## Calculated band gap, mean nearest-neighbour distance and lattice parameter c of crystals of space group C2/c that contain zinc

Calculations with PBEsol in Quantum ESPRESSO 7.5 gave the band gap, mean nearest-neighbour distance and lattice parameter c of 6 crystals of space group C2/c that contain zinc, which are listed in the table.

```
crystal    band gap (eV)  mean nearest-neighbour distance (Å)  c (Å)
CaZnSi2O6           4.17                                 1.74   5.26
MgZnGe2O6           2.43                                 1.81   5.18
MgZnSi2O6           4.05                                 1.70   5.30
ZnGeO3              1.83                                 1.81   5.19
MgZn2               0.00                                 2.71   5.73
NaZnBO3             3.00                                 1.68   5.60
```

- Of all entries, CaZnSi2O6 gave the largest band gap (4.17 eV) and MgZn2 the smallest (0.00 eV).
- The band gap mostly fell as the mean nearest-neighbour distance rose across the table.
- Against this, CaZnSi2O6 had a larger mean nearest-neighbour distance than NaZnBO3 (1.74 Å and 1.68 Å), while its band gap was larger (4.17 eV and 3.00 eV).